This table holds calculated values of lattice parameter a and minimum direct gap for 6 crystals of space group F-43m. The calculations used r2SCAN+D4 and were run in VASP.

| crystal | a (Å) | minimum direct gap (eV) |
|---|---|---|
| BaNaLaTeO6 | 8.15 | 3.70 |
| Li2AgSb | 6.57 | 0.79 |
| Li5BiO | 7.87 | 0.52 |
| Li2CuSb | 6.27 | 1.60 |
| BaLaAgTeO6 | 8.33 | 0.79 |
| BaLiLaTeO6 | 7.97 | 4.04 |

Across the table, the minimum direct gap and the lattice parameter a vary without a clear connection. Crystals that contain lanthanum (3 in the table) reach a mean lattice parameter a of 8.15 Å, compared with 6.90 Å for the rest. BaLaAgTeO6 reaches the largest lattice parameter a in the table (8.33 Å), while Li2CuSb has the smallest (6.27 Å). Whether each of these crystals can actually be made is not settled by such calculations, and some are known only on paper.